**Calculated substitution energy and density of states near the Fermi level for indium-doped crystals**

For 7 indium-doped crystals I give here the substitution energy and density of states near the Fermi level. The values come from my own calculations with PBEsol, run in Quantum ESPRESSO 7.5.

```
crystal	crystal structure	defect	substitution energy (eV)	DOS within 0.4 eV of the Fermi level (states/eV per atom)
WSiGe	I4mm	In-doped, cell of 27 atoms	1.42	0.222
GeSn	R-3m	In-doped, cell of 28 atoms	0.30	0.134
MoN	P6_3mc	In-doped, cell of 32 atoms	4.21	0.450
Tl	hcp	In-doped, cell of 36 atoms	0.05	0.432
Al4CuPt3	R3	In-doped, cell of 32 atoms	1.49	0.214
NiPtSi	P-62m	In-doped, cell of 27 atoms	1.36	0.379
Au	hcp	In-doped, cell of 36 atoms	-0.88	0.303
```

The highest density of states near the Fermi level in the table belongs to In-doped MoN (0.450 states/eV per atom), the lowest to In-doped GeSn (0.134 states/eV per atom). Between density of states near the Fermi level and substitution energy there is no evident link in these data.